The table below lists 7 crystals of three elements together with their net spin moment per atom and bulk modulus, all of which were calculated with PBE in Quantum ESPRESSO.

\begin{tabular}{lrr}
\hline
crystal & net moment per atom (μB) & bulk modulus (GPa) \\
\hline
TiNbN2 (P-6m2) & 0.19 & 274 \\
HfNiF6 (Fm-3m) & 0.25 & 89 \\
MgNiF4 (Cmmm) & 0.33 & 98 \\
K2ReI6 (Fm-3m) & 0.33 & 9 \\
NaMnF3 (cubic perovskite) & 1.00 & 64 \\
RbMnF3 (cubic perovskite) & 1.00 & 61 \\
MnCdS2 (Pmn2\_1) & 1.25 & 56 \\
\hline
\end{tabular}

The two ends of the table in bulk modulus are TiNbN2, with 274 GPa, and K2ReI6, with 9 GPa, the former having the highest bulk modulus and the latter the lowest bulk modulus. As a tendency, the crystals whose net spin moment per atom is larger show a lower bulk modulus, even if a few do not fit. Compare NaMnF3 with K2ReI6: NaMnF3 has the larger net spin moment per atom, 1.00 μB against 0.33 μB, while its bulk modulus of 64 GPa is higher than the 9 GPa of K2ReI6.